### Crystals that contain caesium: formation energy, net spin moment per atom and band gap

For 7 crystals that contain caesium, the table gives the formation energy, net spin moment per atom and band gap calculated with PBEsol in SIESTA. Mean atomic masses in the table follow from the formulas and are not results of the calculations.

```
crystal      structure  mean atomic mass (u)  formation energy (eV/atom)  net moment per atom (μB)  band gap (eV)
CsMn2P2         I4/mmm                 60.95                     -0.5422                      0.72            0.0
Cs2TiPCl         P-6m2                 76.02                     -0.9062                      0.38            0.0
Cs2FeAgCl6      P4/mmm                 64.22                     -1.4312                      0.45            0.0
CsVCl3        P6_3/mmc                 58.04                     -1.7935                      0.48            0.0
Cs2LiMnF6        Fm-3m                 44.17                     -2.8742                      0.40            0.0
Cs3V2CrF12        Amm2                 43.37                     -3.0225                      0.39            0.0
Cs3Ti2CrF12       Amm2                 43.02                     -3.2400                      0.28            0.0
```

In most cases, the crystals whose mean atomic mass is higher also have a higher formation energy. Compared with CsMn2P2, Cs2TiPCl has the higher mean atomic mass (76.02 u against 60.95 u), yet its formation energy, at -0.9062 eV/atom against -0.5422 eV/atom, is lower. Of all entries, CsMn2P2 has the highest formation energy, at -0.5422 eV/atom, and Cs3Ti2CrF12 the lowest, at -3.2400 eV/atom. Formation energy averages -3.0456 eV/atom among the 3 crystals that contain fluorine and -1.1683 eV/atom among the others.